The table below lists the change in volume per atom and distance to the site's neighbours of 16 point defects in crystals that contain cadmium, as calculated with PET-OMat-S+D3(BJ) in UPET.

```
crystal     crystal structure                      defect  change in volume (%)  mean distance to neighbours (Å)
CdS                    P6_3mc                     4.17% B                 -2.77                             1.98
ZnCdO2                   P3m1   N-doped, cell of 36 atoms                  0.01                             2.03
CdCl2                   P-4m2  Cu-doped, cell of 24 atoms                 -3.47                             2.27
ZnCd2S3                  P3m1  Al-doped, cell of 24 atoms                  0.45                             2.32
Zn5CdO6                  P3m1                     16.7% P                  7.84                             2.34
CaCdF4                   Pmmn  Sb-doped, cell of 24 atoms                  3.13                             2.34
CdSe                 wurtzite                      25% Be                -11.02                             2.39
Zn5CdTeSe5                 Cm                      20% Cu                 -2.39                             2.41
CdCu2GeSe4              I-42m                    6.25% As                 -0.31                             2.41
ZnCdTe2                  P3m1                    5.56% As                 -1.26                             2.47
MgCd2S3                  P3m1   P-doped, cell of 24 atoms                  0.91                             2.47
Cd4Te3S                  Pmm2  Al-doped, cell of 32 atoms                 -0.71                             2.64
Cd2HgSeS2                P3m1  Bi-doped, cell of 24 atoms                  2.18                             2.83
CdPbI4                   P3m1  Au-doped, cell of 24 atoms                 -0.17                             3.03
Cd2HgTe2S                P3m1   I-doped, cell of 24 atoms                  0.89                             3.06
RbCdF3       cubic perovskite   K-doped, cell of 40 atoms                 -0.28                             3.13
```

For this set of crystals, knowing the change in volume per atom gives little indication of the distance to the site's neighbours. Of all entries, the distance to the site's neighbours is largest for K-doped RbCdF3 and smallest for CdS with 4.17% B, the values being 3.13 Å and 1.98 Å respectively.